# Table of substitution energy and maximum atomic spin moment for antimony-doped crystals that contain silicon

Listed below are 20 antimony-doped crystals that contain silicon with their substitution energy and maximum atomic spin moment. These are calculated values, obtained with r2SCAN in VASP 6.6.1.

<table>
<tr><th>crystal</th><th>crystal structure</th><th>defect</th><th>substitution energy (eV)</th><th>max. spin moment of an atom (μB)</th></tr>
<tr><td>Si3GeSn2N8</td><td>Pm</td><td>Sb-doped, cell of 28 atoms</td><td>1.68</td><td>0.23</td></tr>
<tr><td>MnCo2Si</td><td>Heusler</td><td>Sb-doped, cell of 32 atoms</td><td>1.71</td><td>3.28</td></tr>
<tr><td>FeCo2Si</td><td>Heusler</td><td>Sb-doped, cell of 32 atoms</td><td>2.32</td><td>3.13</td></tr>
<tr><td>CdCuAgSiS4</td><td>I-4</td><td>Sb-doped, cell of 32 atoms</td><td>2.56</td><td>0.31</td></tr>
<tr><td>CdAg2SiS4</td><td>Pmn2_1</td><td>Sb-doped, cell of 32 atoms</td><td>2.65</td><td>0.19</td></tr>
<tr><td>ZnCu2SiS4</td><td>Pmn2_1</td><td>Sb-doped, cell of 32 atoms</td><td>2.65</td><td>0.15</td></tr>
<tr><td>Ge2SiN4</td><td>I-42d</td><td>Sb-doped, cell of 28 atoms</td><td>3.57</td><td>0.18</td></tr>
<tr><td>Si3Ge3N8</td><td>P31c</td><td>Sb-doped, cell of 28 atoms</td><td>3.90</td><td>0.20</td></tr>
<tr><td>Hf3SiO8</td><td>Immm</td><td>Sb-doped, cell of 48 atoms</td><td>4.10</td><td>0.27</td></tr>
<tr><td>Si2SnN4</td><td>Pm</td><td>Sb-doped, cell of 28 atoms</td><td>6.25</td><td>0.33</td></tr>
<tr><td>MnSiN2</td><td>Pna2_1</td><td>Sb-doped, cell of 32 atoms</td><td>6.29</td><td>4.29</td></tr>
<tr><td>ZnSiN2</td><td>Pna2_1</td><td>Sb-doped, cell of 32 atoms</td><td>6.55</td><td>0.19</td></tr>
<tr><td>YScSi2O7</td><td>C2</td><td>Sb-doped, cell of 33 atoms</td><td>6.71</td><td>0.22</td></tr>
<tr><td>Si3GeO8</td><td>C2</td><td>Sb-doped, cell of 48 atoms</td><td>6.77</td><td>0.23</td></tr>
<tr><td>MgSiO3</td><td>C2/c</td><td>Sb-doped, cell of 60 atoms</td><td>6.85</td><td>0.23</td></tr>
<tr><td>MgSiN2</td><td>Pna2_1</td><td>Sb-doped, cell of 32 atoms</td><td>6.88</td><td>0.30</td></tr>
<tr><td>Mg2SiO4</td><td>P-3m1</td><td>Sb-doped, cell of 42 atoms</td><td>6.98</td><td>0.24</td></tr>
<tr><td>Al2SiGeO7</td><td>Cm</td><td>Sb-doped, cell of 44 atoms</td><td>7.30</td><td>0.22</td></tr>
<tr><td>ScTaSi2O8</td><td>I-4m2</td><td>Sb-doped, cell of 36 atoms</td><td>8.38</td><td>0.19</td></tr>
<tr><td>ZrSiO4</td><td>I4_1/amd</td><td>Sb-doped, cell of 36 atoms</td><td>8.40</td><td>0.21</td></tr>
</table>

At 4.29 μB, the maximum atomic spin moment of Sb-doped MnSiN2 is the largest in the table. That of Sb-doped ZnCu2SiS4, at 0.15 μB, is the smallest. Across these crystals, the substitution energy and the maximum atomic spin moment vary without any clear relation to each other.

The defect energies are for neutral defects, with atoms exchanged with the pure elements.